Using the unnamed code at the PBE level, we calculated the change in volume per atom and distance to the site's neighbours of 10 point defects in crystals that contain iodine. The results are tabulated below.

```
crystal     crystal structure                                                             defect  change in volume (%)  mean distance to neighbours (Å)
Cs2SnI3Br3               Fmm2                                          S-doped, cell of 36 atoms                 1.541                             2.48
InCuPI             I2_12_12_1                                                             25% Pd                 0.550                             2.29
MgCdPI                   P3m1  S-doped, −1% biaxial strain in the (0001) plane, cell of 36 atoms                 0.357                             2.54
CsCu2I3                  Cmcm                                         Te-doped, cell of 24 atoms                -0.083                             2.47
YPd3I2N2                   Cc                                         Te-doped, cell of 32 atoms                -0.341                             2.65
TlI                    I4/mmm  Cd-doped, +1% biaxial strain in the (001) plane, cell of 32 atoms                -0.701                             3.45
AgBiAsI                   R3m                                                            14.3% S                -1.278                             2.94
Cs2SnI6                 Fm-3m                                         Te-doped, cell of 36 atoms                -1.431                             2.85
BaIF                   P4/nmm                                         Br-doped, cell of 24 atoms                -1.622                             4.00
AgI                     I-4m2  Se-doped, +3% biaxial strain in the (001) plane, cell of 32 atoms                -2.039                             2.57
```

The largest distance to the site's neighbours in the table belongs to Br-doped BaIF, at 4.00 Å, and the smallest to InCuPI with 25% Pd, at 2.29 Å. On the whole, the change in volume per atom tends to fall as the distance to the site's neighbours rises. For Cd-doped TlI and Se-doped AgI the pattern is reversed: Cd-doped TlI has the larger distance to the site's neighbours (3.45 Å vs 2.57 Å) but the larger change in volume per atom (-0.701 % vs -2.039 %). Although the distance to the site's neighbours of S-doped Cs2SnI3Br3 (2.48 Å) is close to that of Te-doped CsCu2I3 (2.47 Å), their change in volume per atom differs markedly: 1.541 % against -0.083 %.